Lattice parameter c, band gap and volume per atom for a set of crystals of space group I-42m

Below are lattice parameter c, band gap and volume per atom for 9 crystals of space group I-42m, as obtained from calculations with vdW-DF3-opt1 in Quantum ESPRESSO. Mean atomic mass is given for reference and is fixed by the formula of each crystal.

| crystal | mean atomic mass (u) | c (Å) | band gap (eV) | volume per atom (Å³) |
|---|---|---|---|---|
| Cu3SbTe4 | 102.85 | 12.0480 | 0.0 | 27.7 |
| AgAu2PSe4 | 106.08 | 11.2159 | 0.0 | 24.5 |
| InCd2CuS4 | 66.43 | 11.4678 | 0.2 | 22.9 |
| Li2AgPSe4 | 58.58 | 10.6708 | 1.2 | 22.7 |
| Cu3SbSe4 | 78.54 | 11.2298 | 0.0 | 22.4 |
| Cu2AgPSe4 | 72.73 | 10.4393 | 0.0 | 21.5 |
| Zn2InCuS4 | 54.67 | 10.9014 | 0.7 | 20.1 |
| Cu3SbS4 | 55.08 | 10.6758 | 0.0 | 19.2 |
| BaSrZr2O6 | 50.34 | 8.3993 | 3.6 | 14.3 |

Cu3SbTe4 has the largest volume per atom, at 27.7 Å³. BaSrZr2O6 has the smallest, at 14.3 Å³. A larger volume per atom mostly goes with a higher mean atomic mass in this table.

InCd2CuS4 and Cu3SbSe4 do not follow this tendency. InCd2CuS4 has the larger volume per atom (22.9 Å³ against 22.4 Å³), but its mean atomic mass is lower (66.43 u against 78.54 u). The volume per atom increases steadily through the series Cu3SbS4 19.2 Å³, Cu3SbSe4 22.4 Å³, Cu3SbTe4 27.7 Å³, in which one element is replaced by the next heavier member of its group.